Films that contain lead: work function, surface energy and band gap

For 10 films that contain lead, the work function, surface energy and band gap were calculated with PBEsol using VASP 6.6.1, and the results are collected in the table below.

```
crystal         crystal structure    film  work function (eV)  surface energy (J/m²)  band gap (eV)
Si2Ge3Pb(010)                Imm2  12.2 Å                 4.7                   1.04           0.00
PbO2(110)                  rutile   3.5 Å                 6.4                   1.03           0.00
TaPbSe2(11-20)              P-6m2   8.5 Å                 4.2                   0.99           0.00
Si5Pb(110)                   C2/m   7.8 Å                 4.8                   0.97           0.00
WPb2(0001)                 P6_222  10.1 Å                 4.2                   0.62           0.00
Ge2SnPb2C(100)              I-4m2   8.3 Å                 4.4                   0.62           0.00
PbS(110)                rock salt  10.4 Å                 4.3                   0.55           0.00
MgPb(100)                    Pmma  10.7 Å                 3.8                   0.45           0.00
PbBi(010)                  P2_1/m   9.0 Å                 4.0                   0.39           0.00
SnPb3(0001)              P6_3/mmc   5.6 Å                 4.0                   0.30           0.00
```

The surface energy and the work function broadly move together. A crystal with a higher surface energy will usually have a larger work function, though not always. TaPbSe2(11-20) and Ge2SnPb2C(100) go against this tendency. The surface energy is higher for TaPbSe2(11-20) (0.99 J/m²) than for Ge2SnPb2C(100) (0.62 J/m²), whereas the work function of TaPbSe2(11-20), 4.2 eV, is smaller than that of Ge2SnPb2C(100), 4.4 eV. Si2Ge3Pb(010) has the highest surface energy in the table, at 1.04 J/m², whereas the lowest surface energy belongs to SnPb3(0001), at 0.30 J/m².